## Band gaps across crystals of space group Pnma

Table of band gaps for 8 crystals of space group Pnma. The calculations were done in GPAW with LDA. Structures come from an earlier relaxation with PBE. The mean atomic mass doesn't depend on the calculations at all. It follows from the formula.

```
crystal  mean atomic mass (u)  band gap (eV)
CsPbI3                    144            2.3
CsPbBr3                   116            2.7
HfSi                      103            0.0
CsBaBr3                   102            4.2
CsPbCl3                    89            3.1
PbF2                       82            4.2
CoRhAs                     79            0.0
LiTaO3                     47            2.3
```

The band gap drops steadily down the group: CsPbCl3 3.1 eV, CsPbBr3 2.7 eV, CsPbI3 2.3 eV. Band gap and mean atomic mass look unrelated in this set, at least as far as we can tell from the table. On average, the band gap is 3.1 eV for the 4 crystals that contain lead and 1.6 eV for the others.